Calculated values: effective electron mass and minimum direct gap of crystals that contain hafnium

Calculations with LDA, performed in VASP, provide the effective electron mass and minimum direct gap of the 10 crystals that contain hafnium shown below. As a quantity determined by the formula, the mean atomic mass is not among the calculated results.

```json
[
  {"crystal": "Hf3Si3N8", "structure": "R3", "electron mass (mₑ)": 1.0, "minimum direct gap (eV)": 2.698, "mean atomic mass (u)": 52},
  {"crystal": "SrCaHf2O6", "structure": "I-42m", "electron mass (mₑ)": 0.9, "minimum direct gap (eV)": 4.154, "mean atomic mass (u)": 58},
  {"crystal": "CaHfAl2O6", "structure": "R32", "electron mass (mₑ)": 0.8, "minimum direct gap (eV)": 3.969, "mean atomic mass (u)": 37},
  {"crystal": "HfZnCu2Se4", "structure": "I-4", "electron mass (mₑ)": 0.5, "minimum direct gap (eV)": 1.349, "mean atomic mass (u)": 86},
  {"crystal": "Ba4HfSnO8", "structure": "C2/m", "electron mass (mₑ)": 0.5, "minimum direct gap (eV)": 3.555, "mean atomic mass (u)": 70},
  {"crystal": "BaSrHf2O6", "structure": "Fm-3m", "electron mass (mₑ)": 0.4, "minimum direct gap (eV)": 3.560, "mean atomic mass (u)": 68},
  {"crystal": "Hf2SiGeO8", "structure": "C2/m", "electron mass (mₑ)": 0.4, "minimum direct gap (eV)": 1.602, "mean atomic mass (u)": 49},
  {"crystal": "HfSi4GeN8", "structure": "R3m", "electron mass (mₑ)": 0.4, "minimum direct gap (eV)": 1.458, "mean atomic mass (u)": 34},
  {"crystal": "HfCdN2", "structure": "P3m1", "electron mass (mₑ)": 0.2, "minimum direct gap (eV)": 1.292, "mean atomic mass (u)": 80},
  {"crystal": "HfRhBi", "structure": "half-Heusler", "electron mass (mₑ)": 0.2, "minimum direct gap (eV)": 0.510, "mean atomic mass (u)": 163}
]
```

Across the table, the effective electron mass is usually larger where the minimum direct gap is larger. Against this tendency, the effective electron mass of BaSrHf2O6 is smaller than that of HfZnCu2Se4, 0.4 mₑ as opposed to 0.5 mₑ, even though BaSrHf2O6 has the larger minimum direct gap of the two (3.560 eV as opposed to 1.349 eV).